## Calculated maximum shift of a host atom, defect formation energy and outward shift of the neighbours for point defects in crystals that contain oxygen

The table below lists maximum shift of a host atom, defect formation energy and outward shift of the neighbours for 10 point defects in crystals that contain oxygen, all calculated with PET-OMat-S in UPET.

| crystal | crystal structure | defect | max. shift of a host atom (Å) | defect formation energy (eV) | mean outward shift of neighbours (Å) |
|---|---|---|---|---|---|
| LaLuCO | R3m | Lu vacancy, cell of 27 atoms | 0.496 | 5.35 | 0.402 |
| ZrHfO4 | P-42_1m | Zr vacancy, cell of 23 atoms | 0.798 | 16.60 | 0.354 |
| ZrSiO4 | I4_1/a | Zr-on-Si antisite, cell of 24 atoms | 0.285 | -0.90 | 0.281 |
| LuBi2ClO4 | P4/mmm | Bi vacancy, cell of 31 atoms | 0.192 | 6.77 | 0.190 |
| AlGaO3 | Cm | Ga vacancy (6-fold site), cell of 29 atoms | 0.303 | 9.13 | 0.161 |
| BeO | P4_2/mnm | Be vacancy, cell of 31 atoms | 0.172 | 8.41 | 0.148 |
| HfO2 | P2_1/c | O vacancy (4-fold site), cell of 23 atoms | 0.061 | 1.01 | -0.003 |
| Hf2SiGeO8 | I-4 | Ge-on-Hf antisite (site 2 of 2), cell of 24 atoms | 0.209 | 7.75 | -0.026 |
| SrCaCu2O4 | I4/mmm | Cu-on-Sr antisite, cell of 32 atoms | 0.165 | 6.48 | -0.079 |
| LaYAlGaO6 | R3 | Ga-on-La antisite, cell of 40 atoms | 0.396 | 5.99 | -0.394 |

The highest defect formation energy in the table belongs to the Zr vacancy in ZrHfO4 at 16.60 eV, and the lowest to the Zr-on-Si antisite in ZrSiO4 at -0.90 eV. There's no obvious connection between defect formation energy and maximum shift of a host atom in these numbers.

Defect energies are for the neutral state, taking the pure elements as the source and sink of atoms.